The table below lists the maximum atomic spin moment and maximum atomic orbital moment of 12 point defects in crystals that contain silicon, all calculated with PBEsol+SOC in VASP. Note for reference: the atomic positions and cells were relaxed with r2SCAN before these calculations were run.

```
crystal    crystal structure                                      defect  max. spin moment of an atom (μB)  max. orbital moment of an atom (μB)
CdSiP2                 I-42d                   V-doped, cell of 40 atoms                              2.27                                0.114
ZnSiO3                   R-3                  Fe-doped, cell of 40 atoms                              1.70                                0.005
Co3Si               P6_3/mmc                  Al-doped, cell of 24 atoms                              1.07                                0.047
BaSi2                   Pnma                  Ti-doped, cell of 24 atoms                              1.03                                0.035
Si2N2O                Cmc2_1                   V-doped, cell of 40 atoms                              0.92                                0.017
HfSiO4              I4_1/amd                   V-doped, cell of 48 atoms                              0.86                                0.030
Si3Ge3N8                  Cc  Si vacancy (site 1 of 3), cell of 27 atoms                              0.63                                0.002
Si                      Cmcm                  Co-doped, cell of 60 atoms                              0.54                                0.021
SiO2                  P3_221                  Cd-doped, cell of 54 atoms                              0.35                                0.023
SiC                 wurtzite                   H-doped, cell of 48 atoms                              0.30                                0.000
SiGe4SnN8                I-4                  In-doped, cell of 28 atoms                              0.30                                0.000
CoSi                   P2_13                  Au-doped, cell of 32 atoms                              0.11                                0.003
```

There is a tendency, rather than a strict rule, for a larger maximum atomic orbital moment to accompany a larger maximum atomic spin moment. One case running against this is V-doped HfSiO4, whose maximum atomic orbital moment (0.030 μB) exceeds that of Fe-doped ZnSiO3 (0.005 μB) while its maximum atomic spin moment (0.86 μB) is smaller than that of Fe-doped ZnSiO3 (1.70 μB). A further exception is Cd-doped SiO2, which has a larger maximum atomic orbital moment than V-doped Si2N2O (0.023 μB compared with 0.017 μB) but a smaller maximum atomic spin moment (0.35 μB compared with 0.92 μB).